**Crystals that contain indium: Young's modulus, elastic constant C13, elastic constant C33 and density**

The values in the following table are Young's modulus, elastic constant C13, elastic constant C33 and density for 12 crystals that contain indium, all computed with PET-MAD-S 1.6 in UPET.

| crystal | Young's modulus (GPa) | C13 (GPa) | C33 (GPa) | density (g/cm³) |
|---|---|---|---|---|
| YSc2In2N5 (R3m) | 273.11 | 87.1 | 359.82 | 6.388 |
| In2O3 (R-3c) | 184.15 | 113.4 | 225.22 | 7.239 |
| GaIn2BiO6 (R3) | 162.59 | 91.9 | 193.80 | 8.008 |
| Al7InP8 (R3m) | 111.69 | 38.6 | 158.46 | 2.709 |
| In7P3N4 (R3m) | 106.29 | 57.4 | 186.70 | 5.798 |
| Ga3In3As2N4 (P3m1) | 104.42 | 74.7 | 206.10 | 6.223 |
| In2PN (P3m1) | 95.22 | 55.2 | 176.36 | 5.623 |
| GaInAg2O4 (P-3m1) | 91.70 | 79.4 | 356.45 | 7.229 |
| Ga2InAs3 (P3m1) | 85.30 | 30.2 | 124.43 | 5.366 |
| Ga3In2SbAs4 (R3m) | 76.71 | 30.5 | 117.36 | 5.441 |
| In2SbP (P3m1) | 61.04 | 30.4 | 104.55 | 5.270 |
| Na8Li3InPb4 (P-6m2) | 17.88 | 9.2 | 33.15 | 4.167 |

- Broadly, a higher density comes with a higher elastic constant C13 in this table, although the pattern is not strict.
- The tendency does not hold for Ga2InAs3 and Al7InP8. Although Ga2InAs3 has the higher density, 5.366 g/cm³ compared with 2.709 g/cm³, its elastic constant C13 of 30.2 GPa is lower than the 38.6 GPa of Al7InP8.
- Averaged over the 3 crystals that contain oxygen, the elastic constant C13 is 94.9 GPa. For the rest it is 45.9 GPa.